Entries: 9 films that contain selenium. Columns: minimum direct gap and electron affinity, as calculated with LDA in SIESTA 5.4.2. Geometries come from an earlier relaxation with PBE.

```
crystal,crystal structure,film,minimum direct gap (eV),electron affinity (eV)
PtTeSe(11-20),P3m1,3.9 Å,1.0,4.452
ZrCdSeC(11-20),P3m1,8.0 Å,1.1,3.844
ZnHg2SeS2(11-20),P3m1,8.3 Å,1.2,4.779
Zn3Cd3TeSe3S2(10-10),P31m,18.9 Å,1.3,4.467
Zn5TeSe4(100),I-4m2,8.3 Å,1.7,3.893
Li3PSe2S2(100),P-42_1m,15.4 Å,1.9,4.009
K2Au2GeSe4(010),Fddd,7.0 Å,1.9,3.447
ZnSe(10-10),wurtzite,3.5 Å,2.5,3.425
Mg3Se2S(11-20),P3m1,4.2 Å,3.3,3.365
```

Crystals with a larger minimum direct gap mostly have a smaller electron affinity. Not every pair follows this. For ZnHg2SeS2(11-20) the minimum direct gap is 1.2 eV, for PtTeSe(11-20) it is 1.0 eV, yet the electron affinity of ZnHg2SeS2(11-20), at 4.779 eV, is larger than the 4.452 eV of PtTeSe(11-20). ZrCdSeC(11-20) and Zn3Cd3TeSe3S2(10-10) give one more exception. Although the minimum direct gap of Zn3Cd3TeSe3S2(10-10) is larger (1.3 eV compared with 1.1 eV), the electron affinity of Zn3Cd3TeSe3S2(10-10) is larger: 4.467 eV compared with 3.844 eV for ZrCdSeC(11-20). Of all entries, ZnHg2SeS2(11-20) has the largest electron affinity at 4.779 eV, while Mg3Se2S(11-20) has the smallest at 3.365 eV.